### Computed values: Fermi velocity and density of states near the Fermi level of crystals of space group Cmmm

Below you will find 9 crystals of space group Cmmm. Their Fermi velocity and density of states near the Fermi level were calculated with WC, and Elk was the program used. One detail to keep in mind is that the crystal structures were relaxed with r2SCAN before these calculations were made.

```
crystal  mean Fermi velocity (×10⁵ m/s)  DOS within 0.2 eV of the Fermi level (states/eV per atom)
TaNb                               5.26                                                       1.45
NbW                                7.34                                                       0.64
NbMo                               7.51                                                       0.63
TiSi                               4.36                                                       0.59
NbRe                               7.06                                                       0.58
NbSi                               7.29                                                       0.52
ZrSi                               4.35                                                       0.48
HfSi                               4.97                                                       0.47
TaSi                               8.28                                                       0.41
```

Looking down the column, TaSi has the highest Fermi velocity in the table (8.28 ×10⁵ m/s), while ZrSi has the lowest (4.35 ×10⁵ m/s). Comparing Fermi velocity and density of states near the Fermi level in this table, no clear relation between the two appears.

Of the crystals listed, 5 contain niobium. Their mean Fermi velocity is 6.89 ×10⁵ m/s, while the others have a mean of 5.49 ×10⁵ m/s. Here is a series in which only one element moves down its group: TiSi 4.36 ×10⁵ m/s, ZrSi 4.35 ×10⁵ m/s, HfSi 4.97 ×10⁵ m/s. The Fermi velocity neither rises nor falls all the way through.